Below are the density of states near the Fermi level, bulk modulus and elastic constant C44 of 9 crystals that contain tellurium. All values were calculated at the optB88-vdW level with CP2K 2026.2.

<table>
<tr><th>crystal</th><th>DOS within 0.2 eV of the Fermi level (states/eV per atom)</th><th>bulk modulus (GPa)</th><th>C44 (GPa)</th></tr>
<tr><td>Hf3Te5Se (R3)</td><td>0.158</td><td>28.75</td><td>10.3</td></tr>
<tr><td>ReTe2 (P6_3/mmc)</td><td>0.737</td><td>40.42</td><td>10.6</td></tr>
<tr><td>ZrWTe2S2 (P-6m2)</td><td>0.602</td><td>42.05</td><td>11.1</td></tr>
<tr><td>HfTe2 (CdI2 type)</td><td>0.208</td><td>27.50</td><td>11.5</td></tr>
<tr><td>HgPbTe2 (R-3m)</td><td>0.370</td><td>40.41</td><td>13.2</td></tr>
<tr><td>ReTeS (P6_3mc)</td><td>0.877</td><td>47.73</td><td>13.2</td></tr>
<tr><td>ReTeS (R3m)</td><td>0.925</td><td>45.93</td><td>16.1</td></tr>
<tr><td>Cd4Te3S (Pm-3m)</td><td>0.483</td><td>52.44</td><td>18.7</td></tr>
<tr><td>ZrSiTe (P4/nmm)</td><td>0.242</td><td>50.19</td><td>27.3</td></tr>
</table>

The bulk modulus and the elastic constant C44 broadly rise together. Crystals with a higher bulk modulus mostly also have a higher elastic constant C44. Compare ReTe2 with HfTe2. The bulk modulus is 40.42 GPa for ReTe2 and 27.50 GPa for HfTe2, so it is higher for ReTe2, yet the elastic constant C44 of ReTe2, 10.6 GPa, is lower than the 11.5 GPa of HfTe2. The highest bulk modulus in the table belongs to Cd4Te3S (52.44 GPa), and the lowest to HfTe2 (27.50 GPa). Of the crystals listed, 4 contain sulfur. Their mean bulk modulus is 47.04 GPa, while the others have a mean of 37.45 GPa.